Calculated minimum direct gaps for crystals of four elements

Here are calculated minimum direct gaps for 11 crystals of four elements. The calculations were done with PBE in GPAW 26.7.0. I used structures that had already been relaxed with PBEsol. The mean atomic mass needs no calculation and follows directly from each formula.

```
crystal,structure,minimum direct gap (eV),mean atomic mass (u)
KScTi2O6,Amm2,3.06,27.6
Mg3In2GeO8,Cm,2.05,35.9
LuAl2InO6,Cm,3.13,44.0
BaHfAl2O6,P2_1/m,2.39,46.6
SrLa2TiO6,R32,2.27,50.9
KScHf2O6,I-42m,3.28,53.7
Be3HgTe2S2,P3m1,0.70,68.4
Cs2CdPbCl6,P4/mmm,2.38,79.8
AlGa2Sb2As,Imm2,0.60,80.8
YAuSO,P3m1,1.15,83.5
ZnCu2SiTe4,I-42m,0.29,91.4
```

Where the minimum direct gap is larger, the mean atomic mass is usually lower. KScHf2O6 does not fit the trend. Compared with Mg3In2GeO8, its minimum direct gap is larger (3.28 eV against 2.05 eV), while its mean atomic mass is higher (53.7 u against 35.9 u). Minimum direct gap ranges from 0.29 eV for ZnCu2SiTe4 up to 3.28 eV for KScHf2O6.